### Crystals that contain oxygen: maximum atomic spin moments

This table covers maximum atomic spin moments for 8 crystals that contain oxygen. The numbers come from calculations. They were run in VASP 6.6.1 with TPSS. The geometries were not relaxed in this step. They had been relaxed with PBEsol before. One column is not computed: the mean atomic mass. It is taken from the formula.

```
crystal          max. spin moment of an atom (μB)  mean atomic mass (u)
Mn5O8 (C2/m)                                  4.0                  31.0
FeRuBi2O6 (R3)                                3.7                  67.1
VCr2O4 (spinel)                               3.0                  31.3
PrClO (P4/nmm)                                1.9                  64.1
CdNi3O4 (Pm-3m)                               1.6                  44.1
IrMoO4 (P2_1/c)                               1.0                  58.7
CePO4 (P6_222)                                1.0                  39.2
FeHO2 (Pnma)                                  0.9                  22.2
```

The mean atomic mass and the maximum atomic spin moment show no clear relation in this table. Mn5O8 has the largest maximum atomic spin moment in the table, at 4.0 μB. FeHO2 has the smallest, at 0.9 μB.